Using CP2K 2026.2 with PBE+D3, I calculated the mean nearest-neighbour distance and surface energy of 6 films that contain indium, as listed below.

| crystal | crystal structure | film | mean nearest-neighbour distance (Å) | surface energy (J/m²) |
|---|---|---|---|---|
| GaInSbP(11-20) | R3m | 8.5 Å | 2.4910 | 0.6 |
| InP(10-10) | wurtzite | 7.2 Å | 2.5234 | 0.7 |
| GaIn2Sb2As(010) | Imm2 | 6.7 Å | 2.6967 | 0.6 |
| In3Sb2As(010) | Imm2 | 20.7 Å | 2.7359 | 0.5 |
| GaIn2Sb3(010) | Imm2 | 13.5 Å | 2.7614 | 0.5 |
| InSb(11-20) | wurtzite | 11.7 Å | 2.8453 | 0.4 |

The smallest mean nearest-neighbour distance belonged to GaInSbP(11-20) (2.4910 Å) and the largest mean nearest-neighbour distance to InSb(11-20) (2.8453 Å). Crystals with a higher surface energy mostly had a smaller mean nearest-neighbour distance. InP(10-10) and GaInSbP(11-20) did not fit this. The surface energy of InP(10-10) was higher (0.7 J/m² against 0.6 J/m²), but its mean nearest-neighbour distance was larger, 2.5234 Å against 2.4910 Å.